This section reports calculated gap between filled and empty levels, substitution energy, change in volume per atom and distance to the site's neighbours for 7 fluorine-doped crystals. All values come from HSE06 calculations carried out in the unnamed code.

| crystal | crystal structure | defect | gap between filled and empty levels (eV) | substitution energy (eV) | change in volume (%) | mean distance to neighbours (Å) |
|---|---|---|---|---|---|---|
| MgSiN2 | Pna2_1 | F-doped, cell of 32 atoms | 3.90 | 1.1 | 1.303 | 1.8738 |
| CuPN2 | I-42d | F-doped, cell of 32 atoms | 2.81 | 0.4 | 3.261 | 1.9132 |
| InAgSe2O8 | C2/m | F-doped, cell of 48 atoms | 1.56 | 0.0 | -2.584 | 1.9380 |
| SrRuTeO6 | P312 | F-doped, cell of 27 atoms | 1.41 | -0.5 | 1.282 | 2.1984 |
| Ta2VO6 | P4_2/mnm | F-doped, cell of 36 atoms | 0.92 | 0.8 | 0.420 | 2.1948 |
| SrTiO3 | I4/mcm | F-doped, cell of 40 atoms | 0.00 | -0.2 | 0.747 | 2.1111 |
| Zn2BiSbO6 | R-3 | F-doped, cell of 30 atoms | 0.00 | 0.3 | 3.235 | 2.2462 |

The largest distance to the site's neighbours in the table belongs to F-doped Zn2BiSbO6 (2.2462 Å). The smallest distance to the site's neighbours belongs to F-doped MgSiN2 (1.8738 Å). The distance to the site's neighbours and the gap between filled and empty levels broadly move in opposite directions: entries whose distance to the site's neighbours is larger mostly have a gap between filled and empty levels that is smaller. One departure from the trend involves F-doped SrRuTeO6 and F-doped SrTiO3. The distance to the site's neighbours is 2.1984 Å for F-doped SrRuTeO6 and 2.1111 Å for F-doped SrTiO3, whereas the gap between filled and empty levels is 1.41 eV and 0.00 eV respectively, so the gap between filled and empty levels of F-doped SrRuTeO6 is larger despite its larger distance to the site's neighbours.